This section collects mean nearest-neighbour distance and surface energy for 10 films that contain tin. All values are my own PET-MAD-S 1.6 results from UPET.

| crystal | crystal structure | film | mean nearest-neighbour distance (Å) | surface energy (J/m²) |
|---|---|---|---|---|
| ZnSnO3(11-20) | R3c | 5.4 Å | 1.95 | 1.464 |
| Ti2SiSn(100) | Pmn2_1 | 3.8 Å | 2.58 | 1.348 |
| GeSn5C4(11-20) | R3m | 7.5 Å | 2.17 | 1.194 |
| CdAg2Sn(010) | P2_1/m | 9.6 Å | 2.92 | 0.639 |
| Sn2Pb3SeS4(11-20) | R3m | 6.4 Å | 2.62 | 0.478 |
| ZnSnSb2(110) | I-42d | 4.4 Å | 2.67 | 0.477 |
| CdSn4Se5(100) | I4/m | 18.6 Å | 2.75 | 0.260 |
| Sn2Sb2Te5(010) | Cm | 9.3 Å | 2.93 | 0.224 |
| GaSnTe2(110) | P4/mmm | 6.1 Å | 2.84 | 0.160 |
| CdSnTeSe(11-20) | R3m | 4.3 Å | 2.69 | 0.135 |

The surface energy ranges from 0.135 J/m² for CdSnTeSe(11-20) to 1.464 J/m² for ZnSnO3(11-20). Crystals with a higher surface energy mostly have a smaller mean nearest-neighbour distance. The tendency does not hold for CdAg2Sn(010) and CdSnTeSe(11-20). Although CdAg2Sn(010) has the higher surface energy, 0.639 J/m² compared with 0.135 J/m², its mean nearest-neighbour distance of 2.92 Å is larger than the 2.69 Å of CdSnTeSe(11-20). Among the 3 entries that contain tellurium, the surface energy averages 0.173 J/m². The remaining crystals average 0.837 J/m².